Here I collect 10 crystals of four elements together with their volume per atom, density and formation energy. All values come from my own PET-OMat-S calculations in UPET 0.3.1.

| crystal | structure | volume per atom (Å³) | density (g/cm³) | formation energy (eV/atom) |
|---|---|---|---|---|
| W3MoSi7Ge | Amm2 | 13.86 | 9.150 | -0.308 |
| AlGaIn2Sb4 | P1 | 33.18 | 5.089 | -0.118 |
| Mg4ZnCdAs4 | P-4m2 | 21.12 | 4.519 | -0.380 |
| Hf3Nb3CN5 | P4mm | 11.51 | 10.777 | -1.282 |
| TiVMoN3 | P3m1 | 9.49 | 6.906 | -1.003 |
| Ni2Pd2SiGe | P-6m2 | 13.33 | 8.946 | -0.303 |
| ScAlCdCu | F-43m | 17.53 | 5.871 | -0.198 |
| CaMgAgN | F-43m | 17.75 | 4.355 | 0.224 |
| LiZrCuS3 | Cmcm | 18.18 | 3.926 | -1.189 |
| Al2InBP4 | Pm | 19.50 | 3.231 | -0.282 |

At one end of the range in density stands Hf3Nb3CN5 with 10.777 g/cm³, at the other Al2InBP4 with 3.231 g/cm³. If I compare two crystals from the table, the one with the larger volume per atom more often than not has the lower density.

Not every pair fits. For AlGaIn2Sb4 and LiZrCuS3 the volume per atom is 33.18 Å³ and 18.18 Å³, the density 5.089 g/cm³ and 3.926 g/cm³, so AlGaIn2Sb4 has the higher density in spite of its larger volume per atom. The larger volume per atom of AlGaIn2Sb4 would suggest a lower density, but its atoms are heavier on average (101.67 u against 42.98 u for LiZrCuS3). That is what makes AlGaIn2Sb4 the denser of the two. Another exception I want to point out is W3MoSi7Ge against TiVMoN3: W3MoSi7Ge has the larger volume per atom (13.86 Å³ versus 9.49 Å³), but its density of 9.150 g/cm³ is higher than the 6.906 g/cm³ of TiVMoN3. Why is W3MoSi7Ge the denser one despite its larger volume per atom? Its mean atomic mass of 76.39 u exceeds the 39.46 u of TiVMoN3, and that outweighs the extra volume. The mean density is 4.730 g/cm³ for the 3 crystals that contain aluminium and 6.940 g/cm³ for all others.